Computed maximum atomic spin moments of crystals of space group P3m1

Calculations with HSE06 in the unnamed plane-wave code supplied the maximum atomic spin moments shown here for 9 crystals of space group P3m1. All crystal structures had been relaxed with rVV10 before these calculations. The mean atomic mass needs no calculation beyond the formula itself.

| crystal | mean atomic mass (u) | max. spin moment of an atom (μB) |
|---|---|---|
| Re2TeSeS2 | 107.19 | 0.737 |
| Re3WTe3Se5 | 126.68 | 0.889 |
| VWSeS3 | 68.32 | 1.098 |
| VMoSe3S | 69.31 | 1.254 |
| V3WTe4Se4 | 96.91 | 1.451 |
| VTeS | 70.20 | 1.774 |
| ReSnSeS3 | 80.01 | 2.042 |
| Mg2FeBr5Cl | 59.94 | 3.678 |
| Mn2PBr | 55.19 | 4.037 |

Across the table, mean atomic mass mostly falls as maximum atomic spin moment increases, so a larger maximum atomic spin moment tends to mean a lower mean atomic mass. ReSnSeS3 and VWSeS3 run against this tendency: ReSnSeS3 has the larger maximum atomic spin moment of the two (2.042 μB against 1.098 μB), yet its mean atomic mass is higher (80.01 u against 68.32 u).

At 4.037 μB, the maximum atomic spin moment of Mn2PBr is the largest listed. Re2TeSeS2 sits at the other end with 0.737 μB. The 6 crystals that contain selenium have a mean maximum atomic spin moment of 1.245 μB, the others one of 3.163 μB.